Calculated values of the surface energy, band gap and work function are reported here for 7 films that contain gallium. All calculations used PBEsol as implemented in VASP.

```json
[
  {"crystal": "Mn2GaB(010)", "crystal structure": "Pmn2_1", "film": "6.5 Å", "surface energy (J/m²)": 1.739, "band gap (eV)": 0.0, "work function (eV)": 4.5},
  {"crystal": "AlGa(010)", "crystal structure": "Cm", "film": "7.4 Å", "surface energy (J/m²)": 0.854, "band gap (eV)": 0.0, "work function (eV)": 4.2},
  {"crystal": "GaIn3Te4(010)", "crystal structure": "P-1", "film": "20.9 Å", "surface energy (J/m²)": 0.367, "band gap (eV)": 0.0, "work function (eV)": 4.1},
  {"crystal": "GaNi3(111)", "crystal structure": "Cu3Au type", "film": "4.1 Å", "surface energy (J/m²)": 1.961, "band gap (eV)": 0.0, "work function (eV)": 5.0},
  {"crystal": "LaGaSb2(110)", "crystal structure": "C222_1", "film": "12.8 Å", "surface energy (J/m²)": 0.967, "band gap (eV)": 0.0, "work function (eV)": 4.4},
  {"crystal": "ZnAlGa(0001)", "crystal structure": "R-3m", "film": "13.8 Å", "surface energy (J/m²)": 0.694, "band gap (eV)": 0.0, "work function (eV)": 4.3},
  {"crystal": "NbGa3(100)", "crystal structure": "I4/mmm", "film": "7.5 Å", "surface energy (J/m²)": 1.777, "band gap (eV)": 0.0, "work function (eV)": 4.5}
]
```

A higher surface energy is, for the most part, accompanied by a larger work function. The tendency does not hold for AlGa(010) compared with ZnAlGa(0001). Although the surface energy of AlGa(010) is higher, 0.854 J/m² as opposed to 0.694 J/m², its work function of 4.2 eV is smaller than the 4.3 eV of ZnAlGa(0001). Of all entries, the surface energy is highest for GaNi3(111), at 1.961 J/m², and lowest for GaIn3Te4(010), at 0.367 J/m².